**Poisson's ratio and formation energy of crystals of space group Pm**

The following table gives calculated values of Poisson's ratio and formation energy for 17 crystals of space group Pm. All values were obtained with PBEsol in VASP 6.6.1.

\begin{tabular}{lrr}
\hline
crystal & Poisson's ratio & formation energy (eV/atom) \\
\hline
MgZnCd2Se4 & 0.356 & -0.740 \\
AlGa2In3P6 & 0.274 & -0.316 \\
Al2In2Sb3As & 0.294 & -0.098 \\
Al2GaInSb2As2 & 0.277 & -0.189 \\
Al3InS4 & 0.198 & -0.739 \\
Si7PbC8 & 0.192 & 0.042 \\
Al3GaSbAs3 & 0.264 & -0.308 \\
Sr3CaBr2N2 & 0.250 & -1.454 \\
TaNbV2O10 & 0.355 & -2.515 \\
Mg4ZnCdO6 & 0.263 & -2.251 \\
Si2GeSnO8 & 0.257 & -2.204 \\
Na2Sb2Te3Se & 0.264 & -0.479 \\
Mg3CdTe4 & 0.359 & -0.709 \\
Ga4AsP3 & 0.244 & -0.367 \\
AlIn3S4 & 0.232 & -0.601 \\
In4AsP3 & 0.294 & -0.190 \\
BiSbTe2S & 0.239 & -0.183 \\
\hline
\end{tabular}

Of the crystals listed, Mg3CdTe4 has the highest Poisson's ratio, at 0.359, and Si7PbC8 the lowest Poisson's ratio, at 0.192. No clear relation between the Poisson's ratio and the formation energy is evident in this table.